**Crystals that contain niobium: calculated density, electron–phonon coupling constant, formation energy and mean nearest-neighbour distance**

This table collects r2SCAN results for the density, electron–phonon coupling constant, formation energy and mean nearest-neighbour distance of 12 crystals that contain niobium. I performed the calculations with the unnamed code.

```
crystal    structure  density (g/cm³)  electron–phonon coupling λ  formation energy (eV/atom)  mean nearest-neighbour distance (Å)
TaNb2Ge6        C222             9.19                       0.688                     −0.2861                                2.664
TaNbSi          P3m1             9.48                       0.439                     −0.0448                                2.536
HfNb5N6        P-6m2             9.32                       0.241                     −1.3884                                2.212
TaNb4CN4        P3m1             9.40                       0.232                     −1.1399                                2.220
Nb4Al3        P6/mmm             6.40                       0.832                     −0.3407                                2.630
NbMo3           Immm             9.79                       0.276                     −0.0904                                2.742
TiNb2AlC2   P6_3/mmc             6.03                       0.275                     −0.7973                                2.282
NbW2CN2           Cm            13.25                       0.500                     −0.6258                                2.174
Nb2Al3Ir    P6_3/mmc             8.22                       0.383                     −0.7068                                2.615
NbMo2CN2       P-6m2             8.65                       0.274                     −0.7104                                2.192
BaNaNb2O6     P4/mmm             5.61                       0.215                     −2.9333                                2.180
NbRhIr2       P4/mmm            16.39                       0.236                     −0.6477                                2.747
```

Nb4Al3 shows the largest electron–phonon coupling constant in the table, 0.832, while BaNaNb2O6 shows the smallest, 0.215. Crystals with a larger electron–phonon coupling constant tend to have a higher formation energy as well. Compare Nb4Al3 and TaNbSi. The electron–phonon coupling constant of Nb4Al3 is larger (0.832 against 0.439), but its formation energy is lower (−0.3407 eV/atom against −0.0448 eV/atom), contrary to the tendency. The tendency fails as well for TiNb2AlC2 against NbRhIr2: the electron–phonon coupling constant is larger for TiNb2AlC2 (0.275 vs. 0.236), but the formation energy of TiNb2AlC2 is lower (−0.7973 eV/atom vs. −0.6477 eV/atom).